Crystals that contain cobalt: net spin moment per atom and Fermi velocity

This memo covers 17 crystals that contain cobalt. Their net spin moment per atom and Fermi velocity were calculated with FLEUR using LDA (VWN), and the results are tabulated below. Structural relaxation was carried out separately, with PBE, prior to these calculations. The mean atomic mass column comes from the formula alone and involves no calculation.

```
crystal            net moment per atom (μB)  mean Fermi velocity (×10⁵ m/s)  mean atomic mass (u)
Co2IrRu (P4/mmm)                       0.42                            3.77                   103
In2CoNi (P4/mmm)                       0.17                            3.91                    87
CoMo3 (P4/mmm)                         0.40                            3.24                    87
Co2Rh (CdI2 type)                      1.27                            2.94                    74
InFeCo2 (Heusler)                      1.28                            4.90                    72
Co2NiAg (P4/mmm)                       1.00                            2.36                    71
Co2NiRh (P3m1)                         1.12                            2.66                    70
MnCo2Pd (P4mm)                         1.81                            2.81                    70
CoCu2 (CdI2 type)                      0.48                            3.62                    62
CoNiCu2 (Cmmm)                         0.50                            2.33                    61
Fe2CoNi (P4/mmm)                       1.79                            2.85                    57
Fe3Co (P4/mmm)                         2.28                            3.52                    57
MnFe2Co (Pmmm)                         0.00                            2.30                    56
TiMnCo2 (Heusler)                      1.23                            2.65                    55
AlFeCo2 (Heusler)                      1.22                            5.24                    50
Al2CoCu (P4/mmm)                       0.00                            4.30                    44
CoO (rock salt)                        1.42                            1.30                    37
```

For the 3 entries that contain copper, the mean net spin moment per atom is 0.33 μB. The remaining entries have a mean of 1.10 μB. The mean atomic mass shows no clear dependence on the net spin moment per atom in these results.